## Debye temperature, Young's modulus and longitudinal speed of sound of crystals that contain carbon

We calculated the Debye temperature, Young's modulus and longitudinal speed of sound for 11 crystals that contain carbon, using PET-MAD-S 1.6 in UPET 0.3.1, and collected the results in the table that follows. Keep in mind that the mean atomic mass is fixed by the formula and isn't calculated.

| crystal | structure | elastic Debye temperature (K) | Young's modulus (GPa) | mean atomic mass (u) | longitudinal speed of sound (km/s) |
|---|---|---|---|---|---|
| Al2CS | R3m | 670.2 | 165.3 | 24.5 | 8.4 |
| Si3PbC4 | Pmm2 | 691.2 | 328.6 | 42.4 | 8.0 |
| Ti4Ru2C3N3 | Pm | 668.5 | 315.5 | 39.3 | 7.9 |
| Si4GeC | P3m1 | 567.5 | 155.9 | 32.8 | 7.7 |
| MgGeCS | Pmm2 | 475.6 | 120.2 | 35.3 | 6.6 |
| TaVC2 | P-6 | 527.3 | 310.9 | 64.0 | 6.4 |
| Si7GeSn3C3 | Cm | 430.0 | 127.1 | 47.2 | 6.0 |
| Hf3C2N | I4/mmm | 518.0 | 409.4 | 95.6 | 5.9 |
| Hf3TiAl2C2 | P-3m1 | 470.9 | 264.3 | 82.7 | 5.7 |
| Si7Ge3Sn3C | Cm | 391.7 | 116.2 | 55.9 | 5.7 |
| GeSn4C3 | Amm2 | 330.7 | 117.9 | 72.9 | 4.9 |

- Si3PbC4 comes out with the highest Debye temperature in the table, 691.2 K, while GeSn4C3 has the lowest, 330.7 K.
- There is a tendency here: where the Debye temperature is higher, the longitudinal speed of sound is usually higher too.
- Compare Si3PbC4 with Al2CS. The Debye temperature is higher for Si3PbC4 (691.2 K against 670.2 K), but the longitudinal speed of sound of Si3PbC4 is lower (8.0 km/s against 8.4 km/s).
- Of the crystals here, 3 contain tin. Their mean Debye temperature is 384.1 K, against 573.6 K for the others.